# Crystals that contain chlorine: computed density and formation energy

The table below lists density and formation energy for 13 crystals that contain chlorine, all calculated with rev-vdW-DF2 in CP2K.

\begin{tabular}{lrrr}
\hline
crystal & structure & density (g/cm³) & formation energy (eV/atom) \\
\hline
Na6BrCl5 & Cmmm & 2.357 & -1.986 \\
ScCl2 & fluorite & 3.035 & -1.811 \\
Cs2BaSnBr2Cl4 & I4/mmm & 3.305 & -1.962 \\
CsRbScTlCl6 & F-43m & 3.401 & -2.079 \\
SrCaAsCl & Pmmm & 3.446 & -1.718 \\
Rb2GaTlCl6 & P4/mmm & 3.554 & -1.485 \\
CsSnCl3 & Pnma & 3.636 & -1.657 \\
Rb2Ge2I3Cl3 & Pmmm & 3.717 & -1.259 \\
Cs3RbCl4 & Im-3m & 3.850 & -2.167 \\
Cs2CdSnBr2Cl4 & I4/mmm & 3.903 & -1.611 \\
Cs4Sn4Br5Cl7 & Pm & 3.947 & -1.608 \\
CsRbPdBr5Cl & Imm2 & 4.395 & -1.319 \\
Hg2ICl & I4mm & 7.177 & -0.528 \\
\hline
\end{tabular}

Hg2ICl comes out on top for density with 7.177 g/cm³, while Na6BrCl5 sits at the bottom with 2.357 g/cm³. In most cases a higher formation energy goes along with a higher density. The trend breaks for ScCl2 and Cs3RbCl4. With -1.811 eV/atom against -2.167 eV/atom, the formation energy of ScCl2 is higher, while its density of 3.035 g/cm³ is lower than the 3.850 g/cm³ of Cs3RbCl4.